So far, 12 crystals of four elements have been calculated with r2SCAN in GPAW, and their formation energy and mean nearest-neighbour distance are listed in the table. The column of mean atomic masses follows from each formula and needs no calculation.

```
crystal	structure	formation energy (eV/atom)	mean atomic mass (u)	mean nearest-neighbour distance (Å)
Al3Co4SiGe4	I-42m	-0.170	52.94	2.3903
Hf3Mo3C2N4	P3m1	-0.734	75.28	2.2172
HfTiTaO6	Imm2	-3.182	55.92	2.1084
Na4PtRuSb4	C2/m	-0.338	87.52	2.8378
Ba2InSbO6	Fm-3m	-2.408	60.72	2.1922
Cu2HgSnSe4	I-42m	-0.342	95.28	2.4779
YTaGa3Ag3	P-4m2	-0.102	100.33	2.8407
Pt2Ir2SiGe3	Pm	-0.536	127.57	2.4444
LaTiTeO2	P4/mmm	-2.019	69.28	2.3798
MgHg4Te4Se	I-4	-0.394	141.60	2.7480
Al2Co4Si3Ge	Cm	-0.380	44.66	2.2981
TiMnAlPt	F-43m	-0.702	81.22	2.6109
```

The largest mean nearest-neighbour distance in the table belongs to YTaGa3Ag3, at 2.8407 Å, and the smallest to HfTiTaO6, at 2.1084 Å. Where the formation energy is higher, the mean nearest-neighbour distance is usually larger too. For Al3Co4SiGe4 and MgHg4Te4Se, things go the other way: Al3Co4SiGe4 leads in formation energy with -0.170 eV/atom against -0.394 eV/atom, but its mean nearest-neighbour distance is smaller, at 2.3903 Å compared with 2.7480 Å. Al2Co4Si3Ge and TiMnAlPt also go against the tendency. Although the formation energy of Al2Co4Si3Ge is higher (-0.380 eV/atom against -0.702 eV/atom), its mean nearest-neighbour distance of 2.2981 Å is smaller than the 2.6109 Å found for TiMnAlPt.